**Calculated change in volume per atom and distance to the site's neighbours of cadmium-doped crystals**

We calculated the change in volume per atom and distance to the site's neighbours of 13 cadmium-doped crystals with PET-OMAD-S in UPET. The results are collected in the table.

| crystal | crystal structure | defect | change in volume (%) | mean distance to neighbours (Å) |
|---|---|---|---|---|
| Al4C3 | R-3m | Cd-doped, cell of 28 atoms | 2.37 | 2.1102 |
| GaIn3N4 | Pm | Cd-doped, cell of 32 atoms | 2.04 | 2.2526 |
| Na3CuO2 | Ibam | Cd-doped, cell of 24 atoms | 1.27 | 2.3128 |
| GaAlP2 | P3m1 | Cd-doped, cell of 36 atoms | 1.18 | 2.4932 |
| TiAl | Pmmm | Cd-doped, cell of 24 atoms | 1.14 | 2.8918 |
| Ga6P5N | Cm | Cd-doped, cell of 36 atoms | 1.09 | 2.2994 |
| Ag2SnTe2Se | Cm | Cd-doped, cell of 36 atoms | 0.90 | 2.7890 |
| AgAuPd2 | P2/m | Cd-doped, cell of 32 atoms | 0.81 | 2.8331 |
| CaSc2O4 | Cmcm | Cd-doped, cell of 42 atoms | -0.08 | 2.3847 |
| InRh | CsCl type | Cd-doped, cell of 32 atoms | -0.12 | 2.7901 |
| CuInS2 | P-4m2 | Cd-doped, cell of 32 atoms | -0.17 | 2.5088 |
| Nb3In | Pm-3n | Cd-doped, cell of 32 atoms | -0.20 | 2.9342 |
| CsBi2 | cubic Laves | Cd-doped, cell of 24 atoms | -1.15 | 3.3295 |

Crystals with a larger distance to the site's neighbours mostly have a smaller change in volume per atom. Cd-doped TiAl and Cd-doped CaSc2O4 run against this tendency. The distance to the site's neighbours is 2.8918 Å for Cd-doped TiAl and 2.3847 Å for Cd-doped CaSc2O4, but the change in volume per atom of Cd-doped TiAl, 1.14 %, is larger than that of Cd-doped CaSc2O4, -0.08 %. The same holds for Cd-doped AgAuPd2 relative to Cd-doped CuInS2: the distance to the site's neighbours is larger for Cd-doped AgAuPd2 (2.8331 Å vs. 2.5088 Å), whereas the change in volume per atom is larger (0.81 % vs. -0.17 %). The 3 crystals that contain aluminium have a mean change in volume per atom of 1.56 %. For the others, the mean is 0.44 %. The largest change in volume per atom belongs to Cd-doped Al4C3 (2.37 %). The smallest belongs to Cd-doped CsBi2 (-1.15 %).